# Crystals of space group P2_1/m that contain ruthenium compared by mean nearest-neighbour distance, density and lattice parameter c

For 6 crystals of space group P2_1/m that contain ruthenium, the table gives mean nearest-neighbour distance, density and lattice parameter c. Everything in it was computed with PBEsol in GPAW.

| crystal | mean nearest-neighbour distance (Å) | density (g/cm³) | c (Å) |
|---|---|---|---|
| RuRe3 | 2.672 | 19.14 | 7.727 |
| RuMo3 | 2.643 | 10.77 | 8.093 |
| Al4CuRu | 2.488 | 4.70 | 8.290 |
| Ru2SiGe | 2.448 | 9.03 | 6.413 |
| MnRuP2 | 2.281 | 7.47 | 6.029 |
| CoRuB2 | 2.067 | 8.76 | 5.444 |

Of all the crystals listed, Al4CuRu has the largest lattice parameter c and CoRuB2 the smallest lattice parameter c: 8.290 Å and 5.444 Å, respectively. Crystals with a larger lattice parameter c mostly have a larger mean nearest-neighbour distance as well, though not in every case. One exception is Al4CuRu compared with RuRe3: the lattice parameter c of Al4CuRu is larger (8.290 Å against 7.727 Å), but its mean nearest-neighbour distance is smaller, at 2.488 Å against 2.672 Å.